Crystals that contain silicon: densities of states near the Fermi level

The values in the table are computed ones: the densities of states near the Fermi level of 9 crystals that contain silicon, from LAK runs in VASP. The crystal structures were relaxed beforehand with PBEsol, a different method from the one used for these values. The mean atomic mass is included for reference and is simply worked out from the formula of each crystal.

```
crystal      structure  DOS within 0.2 eV of the Fermi level (states/eV per atom)  mean atomic mass (u)
Ni2OsSi        Heusler                                                      0.827                    84
PtMoSi            I4mm                                                      0.816                   106
Ni3Mo3SiGe2        P-6                                                      0.753                    71
LuMnCoSi2        I-4m2                                                      0.430                    69
ScIrSi3           I4mm                                                      0.264                    64
TiNbSi2Ge2        F222                                                      0.248                    57
NiPtSi2         Pmn2_1                                                      0.246                    77
PtSi             P2_13                                                      0.175                   112
WSi2            I4/mmm                                                      0.063                    80
```

The mean atomic mass does not follow the density of states near the Fermi level in any clear way across these crystals. If we split the table into the 3 crystals that contain nickel and the rest, the mean density of states near the Fermi level comes out at 0.609 states/eV per atom and 0.333 states/eV per atom respectively. The highest density of states near the Fermi level belongs to Ni2OsSi (0.827 states/eV per atom), the lowest density of states near the Fermi level to WSi2 (0.063 states/eV per atom).